This table collects calculated ionisation energy, minimum direct gap and electron affinity for 11 films that contain oxygen. All values come from r2SCAN calculations carried out in VASP. Before these calculations, the structures were relaxed with PBE.

| crystal | crystal structure | film | ionisation energy (eV) | minimum direct gap (eV) | electron affinity (eV) |
|---|---|---|---|---|---|
| LiBiO3(11-20) | R-3c | 5.5 Å | 7.4 | 0.71 | 6.64 |
| NbAlO4(010) | Cmmm | 13.2 Å | 7.4 | 2.06 | 5.36 |
| SrSb2O6(11-20) | P-31m | 8.0 Å | 7.4 | 2.32 | 5.10 |
| SiO2(001) | P4_32_12 | 8.8 Å | 8.4 | 4.18 | 4.30 |
| YNbO4(100) | P2_1 | 5.2 Å | 7.1 | 3.28 | 3.96 |
| Li3Al2GaO6(10-10) | P31m | 9.3 Å | 6.2 | 2.58 | 3.61 |
| ZrO2(100) | Pca2_1 | 10.6 Å | 7.4 | 4.19 | 3.23 |
| Al2O3(110) | C2/m | 11.4 Å | 6.7 | 4.00 | 2.81 |
| Li2ZrO3(010) | C2/c | 9.1 Å | 5.7 | 3.64 | 2.15 |
| MgO(001) | rock salt | 4.2 Å | 5.5 | 3.93 | 1.60 |
| RbAlO2(100) | Pna2_1 | 8.5 Å | 3.3 | 2.93 | 0.35 |

No crystal in the table exceeds the electron affinity of LiBiO3(11-20), which is 6.64 eV, and none falls below that of RbAlO2(100), which is 0.35 eV. Crystals with a higher ionisation energy tend to have a larger electron affinity as well, although the relation is not strict. Compared with LiBiO3(11-20), SiO2(001) has the higher ionisation energy (8.4 eV against 7.4 eV) and yet the smaller electron affinity (4.30 eV against 6.64 eV).